### Crystals with the Heusler structure that contain palladium, calculated formation energy, lattice parameter a and density

The table below holds formation energy, lattice parameter a and density for 15 crystals with the Heusler structure that contain palladium. All values were calculated with MACE-MPA-0 using MACE.

```
crystal  formation energy (eV/atom)  a (Å)  density (g/cm³)
FePd2Ir                        0.24   6.21           12.757
CuPd2Sn                       -0.40   6.32           10.376
MnPd2Sb                       -0.35   6.48            9.521
Ni2PdSn                       -0.23   6.09           10.080
MnPd2As                       -0.24   6.29            9.132
LiAl2Pd                       -0.63   6.10            4.904
MnCuPd2                       -0.23   6.12            9.586
TiPd2Sn                       -0.60   6.47            9.299
Mg2ZnPd                       -0.43   6.44            5.472
FePd2Pt                       -0.01   6.24           12.685
LiMnPd2                       -0.38   6.13            7.939
AgPd2Sn                       -0.38   6.51           10.566
LiPdSn2                       -0.39   6.81            7.363
LiGa2Pd                       -0.53   6.18            7.109
AuPd2Sn                       -0.38   6.53           12.605
```

- The table gives no clear link between formation energy and lattice parameter a.
- Lattice parameter a along the group: CuPd2Sn 6.32 Å, AgPd2Sn 6.51 Å, AuPd2Sn 6.53 Å. Rising at every step.
- Range of lattice parameter a: from 6.09 Å for Ni2PdSn to 6.81 Å for LiPdSn2.